**Calculated mean nearest-neighbour distance, density and Young's modulus across crystals that contain carbon**

The table below collects the calculated mean nearest-neighbour distance, density and Young's modulus of 8 crystals that contain carbon, obtained with PBEsol in ABINIT 10.8.3. Mean atomic masses are taken from the formula rather than from the calculations.

| crystal | mean nearest-neighbour distance (Å) | density (g/cm³) | mean atomic mass (u) | Young's modulus (GPa) |
|---|---|---|---|---|
| TaC (rock salt) | 2.2210 | 14.62 | 96.48 | 568 |
| HfTa2C3 (I4/mmm) | 2.2254 | 14.09 | 96.07 | 540 |
| Hf2TiC3 (P-3m1) | 2.2445 | 10.62 | 73.48 | 445 |
| SnC (zinc blende) | 2.1801 | 6.80 | 65.36 | 216 |
| TiTaCN (P4/mmm) | 2.1567 | 10.37 | 63.71 | 531 |
| NbC (rock salt) | 2.2260 | 7.90 | 52.46 | 526 |
| ZrC (zinc blende) | 2.1852 | 5.34 | 51.62 | 100 |
| Sc4C3 (R-3m) | 2.1806 | 3.26 | 30.84 | 109 |

The Young's modulus ranges from 100 GPa for ZrC to 568 GPa for TaC. Crystals with a higher Young's modulus mostly have a higher density as well.

An exception appears with TiTaCN and Hf2TiC3. Although TiTaCN has the higher Young's modulus (531 GPa against 445 GPa), its density of 10.37 g/cm³ is lower than the 10.62 g/cm³ of Hf2TiC3. Splitting the table, the 3 crystals that contain tantalum average 546 GPa in Young's modulus, and the rest 279 GPa.